Films with (11-20) faces: electron affinity and mean nearest-neighbour distance

Listed below are 13 films with (11-20) faces, each with its electron affinity and mean nearest-neighbour distance, all calculated with PBE as implemented in GPAW.

| crystal | crystal structure | film | electron affinity (eV) | mean nearest-neighbour distance (Å) |
|---|---|---|---|---|
| ZnSe(11-20) | wurtzite | 10.1 Å | 3.878 | 2.44 |
| YAlN2(11-20) | R3m | 6.8 Å | 2.134 | 1.96 |
| NaCrSe2(11-20) | – | 8 Å, Na at the surface | 4.080 | 2.57 |
| ZnTe(11-20) | wurtzite | 10.9 Å | 3.467 | 2.63 |
| CdSnTe2(11-20) | R-3m | 4.4 Å | 4.087 | 2.85 |
| Ge2SnTe2Se(11-20) | P3m1 | 8.4 Å | 4.057 | 2.74 |
| MgZn2CdO4(11-20) | P3m1 | 6.7 Å | 4.437 | 1.96 |
| GaBSb2(11-20) | R3m | 6.1 Å | 3.999 | 2.26 |
| MgZnSe2(11-20) | P3m1 | 6.2 Å | 3.537 | 2.46 |
| Ge5SnC2(11-20) | – | 7 Å, Sn at the surface | 4.131 | 2.12 |
| Al2AsP(11-20) | P3m1 | 11.9 Å | 3.874 | 2.39 |
| AlInSbP(11-20) | R3m | 8.6 Å | 3.962 | 2.49 |
| Li2Ga2Se3S(11-20) | – | 8 Å, S at the surface | 4.353 | 2.34 |

The table offers no clear connection between the mean nearest-neighbour distance of a crystal and its electron affinity. At the extremes of the table are MgZn2CdO4(11-20), whose electron affinity of 4.437 eV is the largest electron affinity listed, and YAlN2(11-20), whose electron affinity of 2.134 eV is the smallest electron affinity.